### Results for films with (001) faces: work function and density of states near the Fermi level

The table lists work function and density of states near the Fermi level for 7 films with (001) faces. All values were calculated with LDA in GPAW 26.7.0. The geometries used here come from a prior PBEsol relaxation.

```
crystal      crystal structure                     film  work function (eV)  DOS within 0.2 eV of the Fermi level (states/eV per atom)
CaSi(001)                 Cmcm                   13.5 Å               3.458                                                       0.25
PtSi(001)                 Pnma                   14.8 Å               4.944                                                       0.36
NiSi(001)                    –  11 Å, Ni at the surface               4.653                                                       0.37
TiAl2(001)                Cmcm                    9.4 Å               4.371                                                       0.82
TiSi(001)                    –  10 Å, Si at the surface               4.285                                                       0.85
ZrAg(001)               P4/nmm                   13.1 Å               4.173                                                       0.99
TiCoCu(001)                  –   9 Å, Co at the surface               4.537                                                       1.02
```

For PtSi(001) the work function is 4.944 eV, the largest value here. For CaSi(001) it is 3.458 eV, the smallest value. Knowing the work function of a crystal here says little about its density of states near the Fermi level.